### A table of mean nearest-neighbour distance and density for crystals that contain zirconium

The values in the table below are the mean nearest-neighbour distance and density of 14 crystals that contain zirconium, calculated with PBE using GPAW 26.7.0. The mean atomic mass is listed only for reference, since it follows from the formula rather than from the calculations.

| crystal | mean atomic mass (u) | mean nearest-neighbour distance (Å) | density (g/cm³) |
|---|---|---|---|
| ZrTaSi2 (Pmmm) | 82.09 | 2.67 | 8.0 |
| ZrPtSi (Pnma) | 104.80 | 2.59 | 10.5 |
| ZrGa8 (I4/mmm) | 72.11 | 2.91 | 6.5 |
| ZrTi2N3 (P-3m1) | 38.16 | 2.17 | 6.1 |
| ZrHfH2 (Pmm2) | 67.93 | 2.02 | 8.8 |
| Zr2InAu2 (P4/mbm) | 138.24 | 2.83 | 11.0 |
| ZrSnH3 (Cmcm) | 42.59 | 1.96 | 5.9 |
| Zr3HfO8 (P-4m2) | 48.35 | 2.07 | 7.0 |
| ZrHfSi2O8 (Cmmm) | 37.82 | 1.87 | 6.0 |
| ZrSbS2 (Pmm2) | 69.28 | 2.69 | 5.1 |
| ZrCu2Au (Heusler) | 103.82 | 2.73 | 11.0 |
| ZrS2 (fluorite) | 51.78 | 2.71 | 4.2 |
| ZrSi3O8 (P3) | 25.29 | 1.66 | 2.2 |
| ZrMn4Al8 (I4/mmm) | 40.53 | 2.56 | 4.7 |

ZrGa8 comes out with the largest mean nearest-neighbour distance in the table (2.91 Å), and ZrSi3O8 with the smallest mean nearest-neighbour distance (1.66 Å). The mean nearest-neighbour distance follows the mean atomic mass fairly well, in the sense that crystals whose mean atomic mass is higher mostly have a larger mean nearest-neighbour distance too. Not every pair fits, though. ZrPtSi has a mean atomic mass of 104.80 u and ZrGa8 one of 72.11 u, so ZrPtSi is the one with the higher mean atomic mass, and still its mean nearest-neighbour distance of 2.59 Å is smaller than the 2.91 Å of ZrGa8. A similar mean atomic mass does not guarantee a similar mean nearest-neighbour distance: ZrHfH2 and ZrSbS2 have mean atomic masses of 67.93 u and 69.28 u but mean nearest-neighbour distances of 2.02 Å and 2.69 Å.